In this section we turn to 8 crystals of two elements, whose density of states near the Fermi level and Fermi velocity were calculated with rev-vdW-DF2 using Quantum ESPRESSO 7.5 and are set out in the table below. All structures had first been relaxed with PBE+D3(BJ), and the present calculations were carried out on these relaxed structures. The mean atomic mass in the table is not a result of the calculations but follows directly from the chemical formula.

```json
[
  {"crystal": "TiS2", "structure": "CdI2 type", "DOS within 0.2 eV of the Fermi level (states/eV per atom)": 0.18, "mean Fermi velocity (×10⁵ m/s)": 3.4, "mean atomic mass (u)": 37.33},
  {"crystal": "VS2", "structure": "CdI2 type", "DOS within 0.2 eV of the Fermi level (states/eV per atom)": 0.69, "mean Fermi velocity (×10⁵ m/s)": 3.4, "mean atomic mass (u)": 38.35},
  {"crystal": "MoS2", "structure": "CdI2 type", "DOS within 0.2 eV of the Fermi level (states/eV per atom)": 0.42, "mean Fermi velocity (×10⁵ m/s)": 3.8, "mean atomic mass (u)": 53.36},
  {"crystal": "TiSe2", "structure": "CdI2 type", "DOS within 0.2 eV of the Fermi level (states/eV per atom)": 0.31, "mean Fermi velocity (×10⁵ m/s)": 4.2, "mean atomic mass (u)": 68.60},
  {"crystal": "PtSe2", "structure": "CdI2 type", "DOS within 0.2 eV of the Fermi level (states/eV per atom)": 0.25, "mean Fermi velocity (×10⁵ m/s)": 4.5, "mean atomic mass (u)": 117.67},
  {"crystal": "NbS2", "structure": "CdI2 type", "DOS within 0.2 eV of the Fermi level (states/eV per atom)": 0.54, "mean Fermi velocity (×10⁵ m/s)": 4.8, "mean atomic mass (u)": 52.34},
  {"crystal": "ZrTe2", "structure": "CdI2 type", "DOS within 0.2 eV of the Fermi level (states/eV per atom)": 0.33, "mean Fermi velocity (×10⁵ m/s)": 5.2, "mean atomic mass (u)": 115.47},
  {"crystal": "PtTe", "structure": "R-3m", "DOS within 0.2 eV of the Fermi level (states/eV per atom)": 0.49, "mean Fermi velocity (×10⁵ m/s)": 8.2, "mean atomic mass (u)": 161.34}
]
```

The highest density of states near the Fermi level in the table belongs to VS2 and the lowest to TiS2, the two values being 0.69 states/eV per atom and 0.18 states/eV per atom. In this table the density of states near the Fermi level does not follow the Fermi velocity in any evident manner.